Below you'll find maximum zone-centre phonon frequency without LO shift, minimum optical phonon frequency, density and volume per atom for 9 crystals of space group P6_3mc that contain sulfur. These are calculated values. I used UPET with PET-OMat-S.

```json
[
  {"crystal": "Cd2TeS", "max. phonon at Γ, no LO shift (cm⁻¹)": 269, "min. optical phonon at Γ (cm⁻¹)": 21, "density (g/cm³)": 5.142, "volume per atom (Å³)": 31.039},
  {"crystal": "Zn2TeS", "max. phonon at Γ, no LO shift (cm⁻¹)": 306, "min. optical phonon at Γ (cm⁻¹)": 25, "density (g/cm³)": 4.859, "volume per atom (Å³)": 24.812},
  {"crystal": "Mg2TeS", "max. phonon at Γ, no LO shift (cm⁻¹)": 375, "min. optical phonon at Γ (cm⁻¹)": 25, "density (g/cm³)": 3.053, "volume per atom (Å³)": 28.323},
  {"crystal": "ZnHgS2", "max. phonon at Γ, no LO shift (cm⁻¹)": 312, "min. optical phonon at Γ (cm⁻¹)": 26, "density (g/cm³)": 5.851, "volume per atom (Å³)": 23.419},
  {"crystal": "ZnBeS2", "max. phonon at Γ, no LO shift (cm⁻¹)": 614, "min. optical phonon at Γ (cm⁻¹)": 65, "density (g/cm³)": 3.323, "volume per atom (Å³)": 17.304},
  {"crystal": "CuS", "max. phonon at Γ, no LO shift (cm⁻¹)": 315, "min. optical phonon at Γ (cm⁻¹)": 22, "density (g/cm³)": 4.504, "volume per atom (Å³)": 17.624},
  {"crystal": "La4CdS6O", "max. phonon at Γ, no LO shift (cm⁻¹)": 358, "min. optical phonon at Γ (cm⁻¹)": 32, "density (g/cm³)": 5.317, "volume per atom (Å³)": 22.811},
  {"crystal": "Zn2SeS", "max. phonon at Γ, no LO shift (cm⁻¹)": 316, "min. optical phonon at Γ (cm⁻¹)": 46, "density (g/cm³)": 4.585, "volume per atom (Å³)": 21.891},
  {"crystal": "HgS", "max. phonon at Γ, no LO shift (cm⁻¹)": 268, "min. optical phonon at Γ (cm⁻¹)": 15, "density (g/cm³)": 7.159, "volume per atom (Å³)": 26.983}
]
```

If you sort by minimum optical phonon frequency, the maximum zone-centre phonon frequency without LO shift mostly rises along with it. A higher minimum optical phonon frequency tends to mean a higher maximum zone-centre phonon frequency without LO shift. Mg2TeS and Zn2SeS are a counterexample. With 46 cm⁻¹ against 25 cm⁻¹, Zn2SeS has the higher minimum optical phonon frequency. But its maximum zone-centre phonon frequency without LO shift is lower: 316 cm⁻¹, against 375 cm⁻¹ for Mg2TeS.